# Crystals of three elements, calculated volume per atom, density and formation energy

Each row gives volume per atom, density and formation energy for one of 11 crystals of three elements. The values come from PET-OMat-S calculations in UPET.

| crystal | structure | volume per atom (Å³) | density (g/cm³) | formation energy (eV/atom) |
|---|---|---|---|---|
| Sc5NiN6 | P-3m1 | 10.9 | 4.7 | -1.516 |
| Sc3InN4 | C2/m | 11.9 | 5.3 | -1.378 |
| ZrHf2C3 | P2/m | 12.7 | 10.5 | -0.974 |
| TiCuS2 | P-3m1 | 15.4 | 4.7 | -0.887 |
| Zr4As5P3 | Pm | 18.4 | 6.3 | -0.875 |
| Ti2TaC3 | Immm | 10.6 | 8.2 | -0.862 |
| SrPd2As2 | P4/mmm | 20.5 | 7.3 | -0.742 |
| Ba2InBi | Amm2 | 42.4 | 5.9 | -0.669 |
| ScPd7As2 | I4/mmm | 16.7 | 9.3 | -0.586 |
| OsSbSe | P2_1/c | 20.6 | 10.5 | -0.177 |
| B2BiAs | P-4m2 | 17.3 | 7.3 | 0.528 |

In most cases, the crystal with the larger volume per atom also has the higher formation energy. The tendency does not hold for ZrHf2C3 and Ti2TaC3. Here ZrHf2C3 has the larger volume per atom, 12.7 Å³ against 10.6 Å³, but a lower formation energy, -0.974 eV/atom against -0.862 eV/atom.